**Table of defect formation energy and density of states near the Fermi level for point defects in crystals that contain tin**

Below are defect formation energy and density of states near the Fermi level for 18 point defects in crystals that contain tin. Every value comes from PBE+D3(BJ) calculations done in VASP 6.6.1.

```
crystal     crystal structure                                                                 defect  defect formation energy (eV)  DOS within 0.4 eV of the Fermi level (states/eV per atom)
Hf3SnSe8                P-3m1                                           Hf vacancy, cell of 35 atoms                          7.04                                                       0.43
Ti2TaSnSe8               P2/m                             Se vacancy (site 3 of 4), cell of 23 atoms                          2.77                                                       0.53
NbSnS4                  P-3m1                             S vacancy (next to 3 Nb), cell of 23 atoms                          2.58                                                       0.28
CuSn3O4                  P4mm                             O vacancy (next to 2 Cu), cell of 31 atoms                          2.34                                                       0.17
GeSnSe4                 P-3m1                                           Ge vacancy, cell of 35 atoms                          1.85                                                       0.27
PtSnSe3S                 P3m1                                            S vacancy, cell of 23 atoms                          1.70                                                       0.20
Pt2Sn2Se7S               P3m1                                      Se interstitial, cell of 37 atoms                          1.66                                                       0.29
PtSnSe2S2               P-3m1                                       S interstitial, cell of 25 atoms                          1.58                                                       0.15
ReMoSn2S8                P3m1                       S-on-Sn antisite (site 2 of 2), cell of 36 atoms                          1.53                                                       0.27
Sn4TeSe3S4               P3m1                       Sn-on-S antisite (site 3 of 4), cell of 36 atoms                          1.52                                                       0.29
NbSnSe2S2                P3m1                     Sn-on-Se antisite (next to 3 Nb), cell of 24 atoms                          1.44                                                       0.41
TaSnS4                   P2/m                    S vacancy (next to 2 Sn and 1 Ta), cell of 23 atoms                          1.25                                                       0.27
HfSnSe2S2                P2/m  Se vacancy, +0.5% biaxial strain in the (100) plane, cell of 23 atoms                          1.19                                                       0.13
Sn2TeSeS2                P3m1                             Sn vacancy (site 4 of 4), cell of 35 atoms                          1.12                                                       0.20
CdGe2SnTe2                R3m                   Ge vacancy (next to 1 Cd and 3 Ge), cell of 23 atoms                          1.08                                                       0.37
Pt2SnSe6                  R-3                                    Pt-on-Se antisite, cell of 36 atoms                          1.02                                                       0.20
TiSnSe4                  P2/m            Sn-on-Se antisite (next to 2 Sn and 1 Ti), cell of 24 atoms                          0.32                                                       0.32
Sn2Te2SeS                P3m1                      Sn-on-Te antisite (site 2 of 2), cell of 24 atoms                         -0.23                                                       0.45
```

Range of density of states near the Fermi level: from 0.13 states/eV per atom for the Se vacancy in HfSnSe2S2 up to 0.53 states/eV per atom for the Se vacancy in Ti2TaSnSe8. Plotted against each other, defect formation energy and density of states near the Fermi level scatter without a clear trend in this set. Those that contain platinum, 4 in number, average a density of states near the Fermi level of 0.21 states/eV per atom. For the other crystals the mean is 0.31 states/eV per atom. The defects are neutral, and their energies are for atoms exchanged with the pure elements.